The table lists the effective electron mass, band gap and volume per atom of 18 crystals that contain phosphorus. All values were calculated with r2SCAN in VASP.

\begin{tabular}{lrrr}
\hline
crystal & electron mass (mₑ) & band gap (eV) & volume per atom (Å³) \\
\hline
Ga4Sb2AsP (P-42m) & 0.040 & 0.366 & 25.0 \\
Al2Ga2Sb3P (Cmm2) & 0.153 & 0.476 & 26.8 \\
InBAsP (Pmn2\_1) & 0.348 & 0.492 & 19.0 \\
K6SbPTe8 (Amm2) & 0.525 & 0.550 & 38.6 \\
Al2InSbP2 (Imm2) & 0.337 & 0.552 & 24.7 \\
Zn3P2 (P4\_2/nmc) & 0.178 & 0.697 & 18.3 \\
CsSnP (P4/nmm) & 1.154 & 0.851 & 41.8 \\
Na2Ag7P3 (C2/m) & 0.244 & 0.916 & 29.4 \\
Sc3Al3Ga2P8 (Cmm2) & 0.369 & 1.153 & 22.5 \\
Cd4Si3GeAs4P4 (P1) & 0.131 & 1.325 & 22.9 \\
Al2InP2N (Imm2) & 0.192 & 1.332 & 18.3 \\
K4Ag2AsP (C2/m) & 0.406 & 1.464 & 28.9 \\
B3PN2 (I-4m2) & 0.433 & 1.636 & 7.7 \\
Al4As3P (I-42m) & 0.309 & 1.705 & 22.2 \\
KPTeH2O3 (Cm) & 0.684 & 3.542 & 16.5 \\
BiPO4 (Cmcm) & 0.559 & 4.344 & 13.4 \\
Mg2PN3 (Cmc2\_1) & 0.399 & 4.356 & 10.7 \\
Ga3AsP2O12 (C2) & 0.576 & 4.532 & 13.2 \\
\hline
\end{tabular}

In most cases, where the band gap is larger, the volume per atom is smaller. Compare K4Ag2AsP and InBAsP. K4Ag2AsP has the larger band gap, 1.464 eV against 0.492 eV. Its volume per atom, 28.9 Å³, is still larger than the 19.0 Å³ of InBAsP.

The volume per atom spans from 7.7 Å³ for B3PN2 to 41.8 Å³ for CsSnP. Among the 3 crystals that contain nitrogen, the mean volume per atom is 12.2 Å³. Among the others it is 24.2 Å³. The band gap hardly separates K6SbPTe8 (0.550 eV) from Al2InSbP2 (0.552 eV). The volume per atom does, at 38.6 Å³ and 24.7 Å³.